So far I have finished 14 hydrogen interstitials. The table shows their maximum shift of a host atom and defect formation energy, all calculated with MACE-MPA-0 in MACE 0.3.16.

| crystal | crystal structure | defect | max. shift of a host atom (Å) | defect formation energy (eV) |
|---|---|---|---|---|
| SiO2 | P4_2/mnm | H interstitial, cell of 25 atoms | 0.16 | 1.72 |
| HfTiO4 | P-42_1m | H interstitial, cell of 25 atoms | 0.25 | -0.50 |
| LiBr | I4/mmm | H interstitial, +2% biaxial strain in the (001) plane, cell of 33 atoms | 0.12 | 2.31 |
| AlInCu2O4 | C2/m | H interstitial, −0.5% biaxial strain in the (001) plane, cell of 33 atoms | 0.22 | 0.40 |
| Si2GeN4 | Cc | H interstitial, cell of 29 atoms | 0.10 | 0.04 |
| ScAl3C3 | P6_3/mmc | H interstitial, cell of 57 atoms | 0.31 | 0.47 |
| BaPdF4 | I4/mcm | H interstitial, cell of 25 atoms | 0.43 | 0.00 |
| K2TaNbO6 | P4/mmm | H interstitial, cell of 31 atoms | 0.20 | 2.60 |
| ZrTi2N3 | I4/mmm | H interstitial, cell of 31 atoms | 0.15 | 1.24 |
| Al | hcp | H interstitial, cell of 49 atoms | 0.06 | 0.59 |
| CoMoSi | half-Heusler | H interstitial, cell of 25 atoms | 0.13 | 0.92 |
| MgZn3Te4 | P-43m | H interstitial, cell of 33 atoms | 0.77 | 1.25 |
| ZrHfO4 | I4_1/a | H interstitial, cell of 25 atoms | 0.48 | 0.69 |
| La3AlO | Pm-3m | H interstitial, cell of 41 atoms | 0.03 | -0.30 |

The H interstitial in MgZn3Te4 comes out with the largest maximum shift of a host atom in the table, 0.77 Å, while the smallest maximum shift of a host atom, 0.03 Å, belongs to the H interstitial in La3AlO. I see no clear relation between maximum shift of a host atom and defect formation energy in this table.

The defect energies are for atoms exchanged with the pure elements, and all defects are neutral.